Computed mean nearest-neighbour distance and formation energy, crystals of space group P4/mmm

Calculated values of mean nearest-neighbour distance and formation energy follow for 15 crystals of space group P4/mmm. Method: SevenNet-0. Program: SevenNet.

| crystal | mean nearest-neighbour distance (Å) | formation energy (eV/atom) |
|---|---|---|
| KSrTi2O6 | 2.1356 | -2.74 |
| ZrHfPb2O6 | 2.2545 | -2.49 |
| Ca2TiSbO6 | 2.1212 | -2.47 |
| SrHfSnPbO6 | 2.2287 | -2.41 |
| LaTiTeO2 | 2.3799 | -1.87 |
| MgCdO2 | 2.2875 | -1.76 |
| ZrTi2NbN4 | 2.1684 | -1.53 |
| SrRu2PbO6 | 2.1570 | -1.35 |
| NbInGe2O6 | 2.1391 | -1.31 |
| ZrTiCN | 2.2122 | -1.26 |
| MnAl2Ni | 2.5176 | -0.47 |
| Ti2Co5NiW2 | 2.5205 | -0.14 |
| In6Ni | 2.8476 | -0.05 |
| Zn4Sb2S | 2.7114 | 0.02 |
| Zn4Bi2S | 2.7837 | 0.16 |

The tendency is for the formation energy to be higher in crystals whose mean nearest-neighbour distance is larger. One exception: ZrHfPb2O6 has a larger mean nearest-neighbour distance than NbInGe2O6, 2.2545 Å against 2.1391 Å, but a lower formation energy, -2.49 eV/atom against -1.31 eV/atom. KSrTi2O6 and SrRu2PbO6 have nearly the same mean nearest-neighbour distance (2.1356 Å and 2.1570 Å) but clearly different formation energy: -2.74 eV/atom against -1.35 eV/atom.